For 6 crystals that contain titanium, the table gives the effective electron mass and minimum direct gap as calculated with SCAN in VASP 6.6.1. We relax the crystal structures with r2SCAN before these calculations. We take the mean atomic mass from the formula, not from the calculations.

```
crystal,electron mass (mₑ),minimum direct gap (eV),mean atomic mass (u)
Ti4PdPt3Sn4 (P-43m),1.44,0.92,113
TiO2 (Pbca),1.35,2.68,27
Ba3HfTi2O9 (Amm2),0.94,3.32,55
Ba3HfTi2O9 (Pmm2),0.86,2.89,55
Ti2SnPb3O9 (Pmm2),0.62,2.49,65
TiSn3Se4S4 (Cm),0.49,0.42,71
```

The table shows a tendency for minimum direct gap to fall where mean atomic mass rises. The tendency does not hold for Ba3HfTi2O9 (Amm2) and TiO2. With 55 u against 27 u, Ba3HfTi2O9 (Amm2) has the higher mean atomic mass, yet its minimum direct gap (3.32 eV) is larger than that of TiO2 (2.68 eV). Of all crystals in the table, Ba3HfTi2O9 (Amm2) has the largest minimum direct gap (3.32 eV) and TiSn3Se4S4 the smallest (0.42 eV).